## Crystals of space group C2: density and effective electron mass

Each of the 11 crystals of space group C2 in the table has its density and effective electron mass listed, as calculated with HSE06 in VASP 6.6.1.

| crystal | density (g/cm³) | electron mass (mₑ) |
|---|---|---|
| Zn4Ge2SnPbAs8 | 5.71 | 0.04 |
| ZnSiSbAs | 4.93 | 0.12 |
| Si3Ge3N8 | 4.76 | 0.39 |
| Si3Sn3N8 | 5.47 | 0.29 |
| AlGa3Ag4Te8 | 5.68 | 0.11 |
| Cd2CuAg3I8 | 5.03 | 0.28 |
| AlGa3Ag4Se8 | 5.40 | 0.13 |
| Li2Ga2TeS3 | 3.53 | 0.34 |
| AlGa3Ag4S8 | 4.44 | 0.20 |
| Cd2Cu3AgI8 | 5.12 | 0.27 |
| Zn4SiSn3P8 | 4.26 | 0.38 |

The density and the effective electron mass tend to move in opposite directions: a higher density usually comes with a smaller effective electron mass. Si3Sn3N8 and ZnSiSbAs go against this. The density is 5.47 g/cm³ for Si3Sn3N8 and 4.93 g/cm³ for ZnSiSbAs, while the effective electron mass is 0.29 mₑ for Si3Sn3N8 and 0.12 mₑ for ZnSiSbAs, so Si3Sn3N8 has the larger effective electron mass despite its higher density. Compare Si3Sn3N8 and AlGa3Ag4Se8. Their densities are nearly equal (5.47 g/cm³ against 5.40 g/cm³), yet the effective electron mass of Si3Sn3N8 is 0.29 mₑ and that of AlGa3Ag4Se8 is 0.13 mₑ. The density ranges from 3.53 g/cm³ for Li2Ga2TeS3 up to 5.71 g/cm³ for Zn4Ge2SnPbAs8. The density grows steadily along AlGa3Ag4S8 4.44 g/cm³, AlGa3Ag4Se8 5.40 g/cm³, AlGa3Ag4Te8 5.68 g/cm³, where a single element is replaced by the next one down its group.